### Computed shear moduli for crystals of space group C2/m

The table collects the calculated shear moduli of 12 crystals of space group C2/m, obtained with PET-MAD-S 1.6 as implemented in UPET. No calculation is required for the mean atomic mass, which is determined by the formula.

| crystal | shear modulus (GPa) | mean atomic mass (u) |
|---|---|---|
| Nb3Mo4 | 63.96 | 95 |
| TiAl6W | 96.77 | 49 |
| NbVGa6 | 75.97 | 70 |
| W5Se8 | 43.84 | 119 |
| NbAs2 | 72.74 | 81 |
| HfWSi4 | 108.01 | 79 |
| YAlN2 | 99.19 | 36 |
| TaMoC2 | 133.57 | 75 |
| Cs2SiS4 | 8.21 | 60 |
| Na2In2S3 | 16.49 | 53 |
| Ti2W3 | 70.09 | 129 |
| Cd2P2O7 | 44.13 | 36 |

The highest shear modulus in the table is found for TaMoC2 (133.57 GPa), and the lowest shear modulus for Cs2SiS4 (8.21 GPa). No clear relation between shear modulus and mean atomic mass is apparent in this table. The mean atomic mass of W5Se8 is 119 u, that of Cd2P2O7 is 36 u, although their shear moduli are close, at 43.84 GPa and 44.13 GPa.